Table: ionisation energy, electron affinity and band gap of films with (110) faces

The table below gives the ionisation energy, electron affinity and band gap of 10 films with (110) faces, all calculated with rSCAN in VASP 6.6.1. These calculations start from structures relaxed earlier with PBE.

```
crystal        crystal structure                    film  ionisation energy (eV)  electron affinity (eV)  band gap (eV)
C(110)                   diamond        16.4 Å, H-capped                   3.073                    0.70          2.373
Ba2Te3(110)               I4_1md                   4.7 Å                   4.503                    2.96          1.545
BeSiN2(110)                I-42d                   8.6 Å                   6.510                    3.36          3.149
SiGe(110)            zinc blende        21.8 Å, H-capped                   4.629                    3.62          1.008
AlSb(110)            zinc blende                  19.8 Å                   5.104                    4.20          0.902
PbS(110)               rock salt                  10.6 Å                   4.549                    4.30          0.253
AgGaS2(110)                I-42d                   8.2 Å                   6.258                    4.35          1.912
CdS(110)             zinc blende                  16.8 Å                   6.330                    4.58          1.752
Al5As3P2(110)                  –  10 Å, P at the surface                   5.726                    4.60          1.123
TaAlO4(110)               I4_1md                   9.2 Å                   8.412                    4.92          3.494
```

- The electron affinity is largest for TaAlO4(110), at 4.92 eV, and smallest for C(110), at 0.70 eV.
- There is a general tendency for the electron affinity to be larger where the ionisation energy is higher.
- There are exceptions, such as BeSiN2(110) compared with PbS(110). The ionisation energy is higher for BeSiN2(110), at 6.510 eV rather than 4.549 eV, and yet the electron affinity is smaller, at 3.36 eV rather than 4.30 eV.
- If you take the 3 crystals that contain aluminium, their mean electron affinity comes to 4.57 eV, against 3.41 eV for the remainder.